# Calculated Young's modulus, lattice parameter a and elastic constant C12 across crystals of space group P-43m that contain nitrogen

For 9 crystals of space group P-43m that contain nitrogen, the table gives the Young's modulus, lattice parameter a and elastic constant C12 that MACE yields at the MACE-MPA-0 level.

| crystal | Young's modulus (GPa) | a (Å) | C12 (GPa) |
|---|---|---|---|
| B4PN3 | 267 | 3.935 | 178.51 |
| InB3N4 | 260 | 4.023 | 159.58 |
| Mg4VN4 | 195 | 4.802 | 67.27 |
| Al4PN3 | 184 | 4.653 | 125.16 |
| In3BN4 | 170 | 4.654 | 132.14 |
| In4PN3 | 100 | 5.242 | 92.73 |
| Mg4ReN4 | 89 | 4.855 | 35.12 |
| In4As3N | 49 | 5.880 | 51.34 |
| Ni4N | 43 | 3.728 | 158.51 |

A larger lattice parameter a tends to go with a lower elastic constant C12 in this set. B4PN3 and Ni4N run against this tendency: B4PN3 has the larger lattice parameter a of the two (3.935 Å against 3.728 Å), yet its elastic constant C12, 178.51 GPa, is higher than that of Ni4N, 158.51 GPa. The mean elastic constant C12 reaches 156.74 GPa among the 3 crystals that contain boron and 88.36 GPa among the rest. The elastic constant C12 ranges from 35.12 GPa for Mg4ReN4 to 178.51 GPa for B4PN3.